Below are the density and mean nearest-neighbour distance of 16 crystals that contain silver. They come from MACE-MPA-0 calculations in MACE. The mean atomic mass comes from the chemical formula, not from the calculations.

```
crystal	structure	density (g/cm³)	mean atomic mass (u)	mean nearest-neighbour distance (Å)
AgNbO3	R3c	6.424	49.8	2.0165
LiTa2AgO6	R32	8.059	57.3	2.0515
Sc4CuAg3O8	R-3m	5.147	43.4	2.0621
Ta4Ag2O11	R-3c	8.725	65.6	2.0647
CuAg2AsS4	I-4	4.644	60.3	2.3373
AlCd2AgS4	Pmn2_1	4.205	61.0	2.3882
CuAgSnSe3	Cm	5.578	87.8	2.4877
MgAg2GeSe4	I-42m	4.863	78.6	2.5067
CoCuAg	P2_1/m	9.140	76.8	2.5244
Co2AgPd	P-6m2	9.809	83.0	2.6642
AgRu	Cmmm	10.902	104.5	2.7042
CsAg3S2	C2/m	5.694	86.8	2.7051
TiCu2AgW	I4mm	10.395	93.3	2.7088
AgPd2Sn	Heusler	10.566	109.9	2.8201
Ta2AgAu	Pmmm	15.915	166.7	2.8299
AgBiSe2	R-3m	7.785	118.7	2.9163
```

For mean nearest-neighbour distance, AgBiSe2 stands at the top with 2.9163 Å. AgNbO3 stands at the bottom with 2.0165 Å. A trend links the two properties. When the mean atomic mass is higher, the mean nearest-neighbour distance is usually larger as well. An exception is CuAgSnSe3. Its mean atomic mass of 87.8 u is higher than the 76.8 u of CoCuAg. Its mean nearest-neighbour distance of 2.4877 Å is smaller than the 2.5244 Å of CoCuAg.